**Computed maximum zone-centre phonon frequency without LO shift and bulk modulus for crystals of four elements**

For 9 crystals of four elements we calculated the maximum zone-centre phonon frequency without LO shift and bulk modulus with PET-OMat-S, using UPET 0.3.1. The results are collected in the table below.

```
crystal,"max. phonon at Γ, no LO shift (cm⁻¹)",bulk modulus (GPa)
Ta2WMo3C6 (Cm),679,302
TaNbCrC3 (Imm2),676,268
AlGa5As2N4 (Cm),629,110
Ti2Fe4SnC (R-3m),513,147
CoNi2Mo2Si4 (P3m1),370,171
NaY2ScS4 (C2/m),284,73
TaNb3Bi2As2 (Cm),268,131
CoCuAgSn (Pmmm),200,116
Cs2Pb2I3Br3 (Pmmm),109,17
```

The highest bulk modulus in the table belongs to Ta2WMo3C6, and the lowest bulk modulus belongs to Cs2Pb2I3Br3. The table shows a positive tendency between maximum zone-centre phonon frequency without LO shift and bulk modulus. A higher maximum zone-centre phonon frequency without LO shift mostly comes with a higher bulk modulus. When AlGa5As2N4 and CoNi2Mo2Si4 are compared, the tendency is reversed: AlGa5As2N4 has the higher maximum zone-centre phonon frequency without LO shift, 629 cm⁻¹ against 370 cm⁻¹, yet its bulk modulus is lower, 110 GPa against 171 GPa. Splitting the table by whether the crystals contain carbon gives a mean bulk modulus of 239 GPa for those 3 crystals and 103 GPa for the rest.